Calculated formation energy and band gap of crystals of space group I4mm that contain oxygen

Here you'll find 14 crystals of space group I4mm that contain oxygen. For each, the formation energy and band gap were calculated with rVV10 in the unnamed code.

```
crystal	formation energy (eV/atom)	band gap (eV)
SrPb3O4	-1.597	1.637
MgCdPb2O4	-1.389	0.233
ZnCdPb2O4	-1.075	0.178
Ge3SnO4	-1.273	1.059
HfPtPbO4	-1.576	0.639
CdGePb2O4	-1.088	0.779
CdCuPb2O4	-0.930	0.000
ZnCd3O4	-0.962	0.000
Cd3PbO4	-0.946	0.201
GeSn3O4	-1.380	0.633
SnPb3O4	-1.300	0.889
Mg5CdPb6O12	-1.673	0.875
Sr3PbO4	-2.339	2.239
Cd3NiO4	-0.935	0.000
```

In most cases, the crystals with a higher formation energy show a smaller band gap. Not every pair fits. The formation energy of Ge3SnO4 is higher than that of HfPtPbO4 (-1.273 eV/atom against -1.576 eV/atom), and still the band gap of Ge3SnO4 is larger (1.059 eV against 0.639 eV). Compare SrPb3O4 and HfPtPbO4: almost the same formation energy, at -1.597 eV/atom and -1.576 eV/atom, but a band gap of 1.637 eV against 0.639 eV. These calculations don't settle whether all of the crystals can be made, and some have so far appeared only on paper.